## Point defects in crystals that contain bismuth and their calculated maximum atomic spin moment, maximum shift of a host atom and maximum gap near the Fermi level

The table below lists the maximum atomic spin moment, maximum shift of a host atom and maximum gap near the Fermi level of 6 point defects in crystals that contain bismuth, all calculated with rev-vdW-DF2 in VASP 6.6.1.

| crystal | crystal structure | defect | max. spin moment of an atom (μB) | max. shift of a host atom (Å) | max. gap near the Fermi level (eV) |
|---|---|---|---|---|---|
| BiSCl | Pnma | Bi vacancy, cell of 23 atoms | 0.2 | 2.26 | 0.8 |
| BiSI | Pnma | Bi vacancy, cell of 23 atoms | 0.2 | 2.19 | 0.7 |
| GeBi4Te7 | P-3m1 | Ge interstitial, cell of 37 atoms | 0.0 | 0.38 | 0.4 |
| Ge2Bi2Te5 | P-3m1 | Ge interstitial, cell of 37 atoms | 0.0 | 0.29 | 0.5 |
| MnBi2Te4 | R-3m | Mn vacancy, +3% biaxial strain in the (0001) plane, cell of 27 atoms | 4.0 | 0.22 | 0.3 |
| BiSbTe2Se | R3m | Sb vacancy (site 1 of 2), cell of 29 atoms | 0.1 | 0.21 | 0.2 |

The maximum shift of a host atom is largest for the Bi vacancy in BiSCl, at 2.26 Å, and smallest for the Sb vacancy in BiSbTe2Se, at 0.21 Å. As a rule of thumb, a larger maximum gap near the Fermi level goes with a larger maximum shift of a host atom in this table, with some exceptions. One exception: the Ge interstitial in Ge2Bi2Te5 has a larger maximum gap near the Fermi level than the Ge interstitial in GeBi4Te7 (0.5 eV against 0.4 eV), while its maximum shift of a host atom is smaller (0.29 Å against 0.38 Å).